Here we give calculated change in volume per atom, substitution energy and density of states near the Fermi level for 7 titanium-doped crystals that contain nickel. All values come from PBEsol runs in VASP.

| crystal | crystal structure | defect | change in volume (%) | substitution energy (eV) | DOS within 0.4 eV of the Fermi level (states/eV per atom) |
|---|---|---|---|---|---|
| CaNiH3 | cubic perovskite | Ti-doped, cell of 35 atoms | -3.0 | 1.895 | 0.215 |
| YNi2B2C | I4/mmm | Ti-doped, cell of 30 atoms | -2.3 | 1.416 | 0.436 |
| AlNi | CsCl type | Ti-doped, cell of 32 atoms | 2.5 | 1.923 | 0.550 |
| ZrZnNi4 | F-43m | Ti-doped, cell of 24 atoms | -1.4 | 0.678 | 0.712 |
| TaCo3Ni3Mo | Amm2 | Ti-doped, cell of 32 atoms | -0.6 | -0.361 | 0.791 |
| MnFeNi6 | Fm-3m | Ti-doped, cell of 32 atoms | 0.5 | -1.217 | 0.868 |
| Zr4Ni2N | Fd-3m | Ti-doped, cell of 28 atoms | -1.4 | -0.064 | 0.988 |

In this set, the substitution energy is highest for Ti-doped AlNi (1.923 eV) and lowest for Ti-doped MnFeNi6 (-1.217 eV). Across the table, substitution energy and density of states near the Fermi level mostly move in opposite directions, a higher substitution energy usually meaning a lower density of states near the Fermi level. Despite a substitution energy of 1.923 eV, higher than the 1.895 eV of Ti-doped CaNiH3, Ti-doped AlNi has a density of states near the Fermi level of 0.550 states/eV per atom, which is higher than the 0.215 states/eV per atom of Ti-doped CaNiH3. Compare Ti-doped CaNiH3 and Ti-doped AlNi. Their substitution energies are close, 1.895 eV and 1.923 eV, yet their densities of states near the Fermi level are 0.215 states/eV per atom and 0.550 states/eV per atom.